The table below lists mean nearest-neighbour distance, formation energy and minimum direct gap for 14 crystals that contain calcium, calculated with PBEsol in VASP.

```
crystal             mean nearest-neighbour distance (Å)  formation energy (eV/atom)  minimum direct gap (eV)
CaZnTe2 (R-3m)                                     2.94                      -0.811                     1.06
CaMg2CdTe4 (Cm)                                    2.82                      -0.817                     1.78
Ca3P4 (Fdd2)                                       2.50                      -1.003                     0.96
CaPbO3 (I4/mcm)                                    2.21                      -1.731                     0.26
CaSeO4 (P6_222)                                    1.78                      -1.731                     3.66
Ca2TeSe (R-3m)                                     3.01                      -1.831                     2.30
Ca2TeO5 (C2/c)                                     2.03                      -2.261                     2.71
CaBe3O4 (P-62c)                                    1.68                      -2.817                     3.81
CaZr2PbO6 (P4mm)                                   2.11                      -2.928                     3.39
Ba2CaB2O6 (C2/m)                                   1.72                      -2.932                     4.10
Ca2HfTiO6 (P4/mmm)                                 2.10                      -3.261                     1.99
SrCaTi2O6 (Cmcm)                                   2.06                      -3.271                     2.09
CaSc2TiO6 (Imm2)                                   1.96                      -3.324                     2.87
SrCaZr2O6 (Amm2)                                   2.10                      -3.324                     3.83
```

The largest minimum direct gap in the table belongs to Ba2CaB2O6 (4.10 eV), the smallest to CaPbO3 (0.26 eV). There is an inverse tendency between minimum direct gap and mean nearest-neighbour distance. Where the minimum direct gap is larger, the mean nearest-neighbour distance is mostly smaller. Ca2TeSe and CaPbO3 do not fit the tendency. The minimum direct gap of Ca2TeSe is larger (2.30 eV against 0.26 eV), while its mean nearest-neighbour distance is larger (3.01 Å against 2.21 Å). A further exception is SrCaZr2O6 against CaSc2TiO6. SrCaZr2O6 has 3.83 eV for minimum direct gap and CaSc2TiO6 has 2.87 eV, so SrCaZr2O6 has the larger minimum direct gap, while the mean nearest-neighbour distance of SrCaZr2O6 (2.10 Å) is larger than that of CaSc2TiO6 (1.96 Å). Splitting the table, the 10 crystals that contain oxygen average 2.87 eV in minimum direct gap, against 1.52 eV for all others.